**Crystals of space group C2/m: density and mean nearest-neighbour distance**

PBE calculations performed in VASP provide the density and mean nearest-neighbour distance of the 16 crystals of space group C2/m collected here. Of the quantities in the table, the mean atomic mass alone is fixed by the formula and is not a calculated result.

| crystal | mean atomic mass (u) | density (g/cm³) | mean nearest-neighbour distance (Å) |
|---|---|---|---|
| PdPtTe2 | 139 | 9.7 | 2.62 |
| Ba3Cd2Sb4 | 125 | 5.8 | 3.14 |
| Hf6TaC7 | 95 | 12.9 | 2.29 |
| Nb2V2WMo | 95 | 9.6 | 2.72 |
| Cd2Ni3Sn2 | 91 | 8.2 | 2.60 |
| Ta3CrMo2N6 | 73 | 11.8 | 2.16 |
| Ni5Se8 | 71 | 6.6 | 2.41 |
| Zr5HfN6 | 60 | 8.2 | 2.27 |
| VWSi4 | 58 | 7.2 | 2.58 |
| AlInAg2O4 | 53 | 6.6 | 2.02 |
| NaCu7O4 | 44 | 5.2 | 1.89 |
| Co3RuSi8 | 42 | 5.2 | 2.33 |
| V2NiS4 | 41 | 4.6 | 2.33 |
| AlGaS3 | 39 | 3.3 | 2.32 |
| CoNiSi4 | 38 | 4.9 | 2.31 |
| Mg5Al2 | 25 | 1.9 | 2.88 |

Mean atomic mass and density are positively correlated in this set: crystals whose mean atomic mass is higher mostly have a higher density. This does not apply to every pair. Ba3Cd2Sb4 has a higher mean atomic mass than Zr5HfN6 (125 u and 60 u) and nevertheless a lower density (5.8 g/cm³ and 8.2 g/cm³). Ba3Cd2Sb4 has heavier atoms than Zr5HfN6 but is nonetheless less dense. The reason is the volume per atom, which is 36.0 Å³ for Ba3Cd2Sb4 and 12.1 Å³ for Zr5HfN6. The larger volume more than compensates for the heavier atoms. Averaged over the 3 crystals that contain aluminium, the density is 3.9 g/cm³. For the remaining crystals the mean is 7.7 g/cm³. The highest density in the table belongs to Hf6TaC7 (12.9 g/cm³), the lowest density to Mg5Al2 (1.9 g/cm³).